# Calculated band gap, lattice parameter a and density of crystals of space group R-3m that contain chlorine

The table below gives calculated band gap, lattice parameter a and density for 6 crystals of space group R-3m that contain chlorine, obtained with rVV10 as implemented in the unnamed plane-wave code.

```
crystal,band gap (eV),a (Å),density (g/cm³)
CoCl2,0.5,3.5615,3.45
ZnCl2,3.7,3.6021,3.49
MgCl2,5.1,3.6580,2.35
AlAuCl4,0.0,3.7963,4.55
CdCl2,3.0,3.8940,4.02
La2SeCl2F2,2.5,4.2356,4.83
```

Sorting the table by density shows that the lattice parameter a is mostly larger where the density is higher, though not in every case. CoCl2 and MgCl2 go against this tendency. The density of CoCl2 is higher (3.45 g/cm³ compared with 2.35 g/cm³), but its lattice parameter a, at 3.5615 Å, is smaller than the 3.6580 Å of MgCl2. Across the set, lattice parameter a ranges from 3.5615 Å for CoCl2 to 4.2356 Å for La2SeCl2F2.